## The ionisation energy, mean nearest-neighbour distance and surface energy of films with (100) faces that contain phosphorus

This table gives calculated ionisation energy, mean nearest-neighbour distance and surface energy for 16 films with (100) faces that contain phosphorus. The method is PBEsol, and the program is VASP 6.6.1.

| crystal | crystal structure | film | ionisation energy (eV) | mean nearest-neighbour distance (Å) | surface energy (J/m²) |
|---|---|---|---|---|---|
| Ga5As3P2(100) | Imm2 | 7.9 Å | 5.106 | 2.37 | 0.76 |
| In5As4P(100) | I-4m2 | 4.3 Å | 5.127 | 2.56 | 0.48 |
| AlGa4As4P(100) | Imm2 | 6.0 Å | 5.161 | 2.41 | 0.80 |
| Al5AsP4(100) | I-4 | 17.4 Å | 5.178 | 2.36 | 1.52 |
| Ga3AsP2(100) | I-4m2 | 5.8 Å | 5.194 | 2.36 | 0.86 |
| AlGa2As2P(100) | I-4m2 | 5.9 Å | 5.221 | 2.40 | 0.83 |
| Al6SbAs2P3(100) | C2 | 18.0 Å | 5.267 | 2.40 | 0.86 |
| AlGa2AsP2(100) | I-4m2 | 7.8 Å | 5.289 | 2.35 | 0.84 |
| AlGa4AsP4(100) | Imm2 | 5.8 Å | 5.331 | 2.35 | 0.91 |
| Al2InAsP2(100) | Imm2 | 8.0 Å | 5.443 | 2.39 | 0.79 |
| Al5As3P2(100) | I-4m2 | 7.9 Å | 5.489 | 2.38 | 0.86 |
| Ag3PS4(100) | Pmn2_1 | 15.1 Å | 5.551 | 2.21 | 0.31 |
| Ga2PN(100) | Pmn2_1 | 5.2 Å | 5.627 | 2.00 | 0.82 |
| Al2InP3(100) | Imm2 | 4.0 Å | 5.833 | 2.33 | 0.72 |
| Al2GaP3(100) | Imm2 | 3.9 Å | 5.889 | 2.29 | 0.78 |
| NbPO5(100) | P4/nmm | 12.9 Å | 7.825 | 1.61 | 1.23 |

NbPO5(100) has the highest ionisation energy in the table, 7.825 eV, and Ga5As3P2(100) has the lowest, at 5.106 eV. The ionisation energy and the mean nearest-neighbour distance tend to move in opposite directions: a higher ionisation energy usually comes with a smaller mean nearest-neighbour distance. AlGa2As2P(100) and Ga5As3P2(100) go against the tendency. With 5.221 eV against 5.106 eV, the ionisation energy of AlGa2As2P(100) is higher, while its mean nearest-neighbour distance, 2.40 Å, is larger than that of Ga5As3P2(100), 2.37 Å.